For 17 crystals of two elements, the density of states near the Fermi level and formation energy were calculated with PBE in CP2K 2026.2. The values are given below. Mean atomic masses are taken from the formulas, not from the calculations.

\begin{tabular}{lrrr}
\hline
crystal & DOS within 0.2 eV of the Fermi level (states/eV per atom) & formation energy (eV/atom) & mean atomic mass (u) \\
\hline
Zn5Sn (R32) & 0.262 & 0.0973 & 74.3 \\
PdS2 (I4\_1/amd) & 0.752 & 0.1140 & 56.8 \\
InTl (R-3m) & 0.502 & 0.0247 & 159.6 \\
Al3Pt (C2/m) & 0.308 & -0.4935 & 69.0 \\
TaW (CsCl type) & 0.734 & -0.0932 & 182.4 \\
TiP (NiAs type) & 0.756 & -1.1975 & 39.4 \\
Zn3Cu (P6\_3/mmc) & 0.213 & -0.0713 & 64.9 \\
Al5Cu (P2/m) & 0.376 & -0.0326 & 33.1 \\
LaAg (CsCl type) & 1.195 & -0.2470 & 123.4 \\
AlCo (WC type) & 0.589 & -0.3056 & 43.0 \\
Al3Mo (I4/mmm) & 0.757 & -0.2551 & 44.2 \\
Pt2P (P4/nmm) & 0.658 & -0.0968 & 140.4 \\
CuS2 (Pnnm) & 0.444 & -0.1358 & 42.6 \\
Co2C (Pnnm) & 0.927 & 0.1321 & 43.3 \\
Fe6Co (C2/m) & 0.660 & -0.0301 & 56.3 \\
PtRu5 (R32) & 0.893 & 0.0025 & 116.7 \\
IrSn2 (fluorite) & 0.480 & -0.1190 & 143.2 \\
\hline
\end{tabular}

No tendency linking the formation energy to the mean atomic mass can be made out from these values. Co2C has the highest formation energy (0.1321 eV/atom) and TiP the lowest formation energy (-1.1975 eV/atom).